Crystals that contain germanium: minimum direct gap and mean nearest-neighbour distance

The minimum direct gap and mean nearest-neighbour distance in this table were calculated for 9 crystals that contain germanium with AM05. The calculations were run in VASP. Unlike the other columns, the mean atomic mass comes from the formula alone and not from the calculations.

| crystal | minimum direct gap (eV) | mean nearest-neighbour distance (Å) | mean atomic mass (u) |
|---|---|---|---|
| InAgGeSe4 (I-4) | 0.9 | 2.4612 | 87 |
| Ba2GeO4 (I4/mmm) | 3.0 | 2.1505 | 59 |
| Si3Ge5 (P3m1) | 0.4 | 2.4156 | 56 |
| SiGe (P3m1) | 0.8 | 2.3911 | 50 |
| Hf2SiGeO8 (I-4) | 4.5 | 1.7947 | 49 |
| GeS2 (I-42d) | 2.7 | 2.2412 | 46 |
| In2SiGeO7 (Cm) | 2.5 | 1.7630 | 40 |
| Si3Ge (P3m1) | 0.6 | 2.3702 | 39 |
| SiGeO4 (Pnc2) | 3.4 | 1.7856 | 27 |

Taken as a whole, the table shows a tendency for the minimum direct gap to be smaller in crystals whose mean nearest-neighbour distance is larger. InAgGeSe4 goes against this trend. Its mean nearest-neighbour distance is larger than that of Si3Ge, 2.4612 Å against 2.3702 Å. Yet its minimum direct gap is larger, 0.9 eV against 0.6 eV. The mean nearest-neighbour distance ranges from 1.7630 Å for In2SiGeO7 to 2.4612 Å for InAgGeSe4.